The table lists the distance to the site's neighbours and gap between filled and empty levels of 20 point defects in crystals that contain oxygen, calculated with r2SCAN in the unnamed code.

| crystal | crystal structure | defect | mean distance to neighbours (Å) | gap between filled and empty levels (eV) |
|---|---|---|---|---|
| Ag3SeNO3 | R3c | I-doped, cell of 32 atoms | 1.93 | 0.000 |
| YGaO3 | P6_3cm | Ge-doped, cell of 30 atoms | 1.93 | 0.000 |
| GaInCu2O4 | Pmma | Sn-doped, cell of 32 atoms | 2.11 | 0.000 |
| NiO | R-3m | Si-doped, cell of 64 atoms | 2.15 | 0.736 |
| LiNbO3 | R3c | 12.5% Si | 1.81 | 0.066 |
| GeO2 | P3_121 | Te-doped, cell of 27 atoms | 1.96 | 3.631 |
| CaWO4 | I4_1/a | 10% Mg | 2.35 | 4.488 |
| MgZn4CdO6 | Cm | Ga-doped, cell of 24 atoms | 1.90 | 0.000 |
| MgO2 | Pa-3 | 3.12% B | 1.26 | 0.000 |
| LuScAl2O6 | P-3m1 | N-doped, cell of 30 atoms | 1.87 | 0.000 |
| GaInO3 | P6_3/mmc | Se-doped, cell of 30 atoms | 2.46 | 1.460 |
| Y2TaNbO8 | C2 | Br-doped, cell of 24 atoms | 2.56 | 0.900 |
| La2Ti2O7 | Cmc2_1 | Y-doped, cell of 44 atoms | 2.69 | 3.357 |
| Al5HO8 | P6_3mc | Ge-doped, cell of 28 atoms | 2.05 | 0.000 |
| Y3TaO7 | Cmcm | La-doped, cell of 44 atoms | 2.55 | 4.109 |
| Sr3LiSbO6 | R-3c | Zn-doped, cell of 44 atoms | 2.28 | 0.000 |
| Al2O3 | Pbcn | Zn-doped, cell of 40 atoms | 2.04 | 0.070 |
| InBiO3 | R3c | Ti-doped, cell of 40 atoms | 2.13 | 0.672 |
| ScAlIn2O6 | R3 | Y-doped, cell of 40 atoms | 2.22 | 3.285 |
| AlCuO2 | P6_3/mmc | Pd-doped, cell of 32 atoms | 1.99 | 0.145 |

Where the gap between filled and empty levels is larger, the distance to the site's neighbours is mostly larger too. The tendency does not hold for Te-doped GeO2 and Zn-doped Sr3LiSbO6. Although Te-doped GeO2 has the larger gap between filled and empty levels of the two (3.631 eV, 0.000 eV), its distance to the site's neighbours of 1.96 Å is smaller than the 2.28 Å of Zn-doped Sr3LiSbO6.